For 16 crystals that contain cadmium, the elastic constant C11, formation energy and elastic constant C33 given below were calculated with MACE-MPA-0 using MACE.

```json
[
  {"crystal": "HfCdAs2O8", "structure": "I-4m2", "C11 (GPa)": 204.42, "formation energy (eV/atom)": -1.93, "C33 (GPa)": 336.58},
  {"crystal": "CdGeN2", "structure": "P3m1", "C11 (GPa)": 148.69, "formation energy (eV/atom)": 0.24, "C33 (GPa)": 301.87},
  {"crystal": "Mg6CdO7", "structure": "R-3m", "C11 (GPa)": 284.11, "formation energy (eV/atom)": -2.57, "C33 (GPa)": 301.58},
  {"crystal": "AlInCd2O5", "structure": "P6_3/mmc", "C11 (GPa)": 168.50, "formation energy (eV/atom)": -1.81, "C33 (GPa)": 246.19},
  {"crystal": "CdSnO3", "structure": "R3c", "C11 (GPa)": 273.72, "formation energy (eV/atom)": -1.56, "C33 (GPa)": 176.02},
  {"crystal": "MgCdO2", "structure": "P3m1", "C11 (GPa)": 128.95, "formation energy (eV/atom)": -1.91, "C33 (GPa)": 175.90},
  {"crystal": "CaZn5CdCo5", "structure": "P3m1", "C11 (GPa)": 138.76, "formation energy (eV/atom)": 0.04, "C33 (GPa)": 169.74},
  {"crystal": "SrCdSn2O6", "structure": "R3", "C11 (GPa)": 215.67, "formation energy (eV/atom)": -1.98, "C33 (GPa)": 155.55},
  {"crystal": "MnCdS2", "structure": "R-3m", "C11 (GPa)": 109.26, "formation energy (eV/atom)": -0.52, "C33 (GPa)": 108.05},
  {"crystal": "CaZnCdS3", "structure": "P3m1", "C11 (GPa)": 62.39, "formation energy (eV/atom)": -1.05, "C33 (GPa)": 85.06},
  {"crystal": "CdZnS2", "structure": "I-42d", "C11 (GPa)": 78.80, "formation energy (eV/atom)": -0.72, "C33 (GPa)": 74.65},
  {"crystal": "CaLa2CdAg4", "structure": "P4/mmm", "C11 (GPa)": 70.51, "formation energy (eV/atom)": -0.30, "C33 (GPa)": 67.65},
  {"crystal": "Mg2ZnCdTe4", "structure": "R3m", "C11 (GPa)": 57.86, "formation energy (eV/atom)": -0.69, "C33 (GPa)": 65.98},
  {"crystal": "CdPbTe2", "structure": "R-3m", "C11 (GPa)": 62.20, "formation energy (eV/atom)": -0.37, "C33 (GPa)": 62.29},
  {"crystal": "GaCd2AgSe4", "structure": "I-42m", "C11 (GPa)": 55.39, "formation energy (eV/atom)": -0.55, "C33 (GPa)": 48.00},
  {"crystal": "Cd2BiAsTe6", "structure": "P31m", "C11 (GPa)": 40.51, "formation energy (eV/atom)": -0.11, "C33 (GPa)": 21.56}
]
```

The elastic constant C11 ranges from 40.51 GPa for Cd2BiAsTe6 to 284.11 GPa for Mg6CdO7. Where the elastic constant C11 is higher, the elastic constant C33 is usually higher too. CdSnO3 has a higher elastic constant C11 than CdGeN2 (273.72 GPa against 148.69 GPa), yet its elastic constant C33 is lower, at 176.02 GPa against 301.87 GPa. Of the entries, 6 contain oxygen. Their elastic constant C11 averages 212.56 GPa, against 82.44 GPa for the others.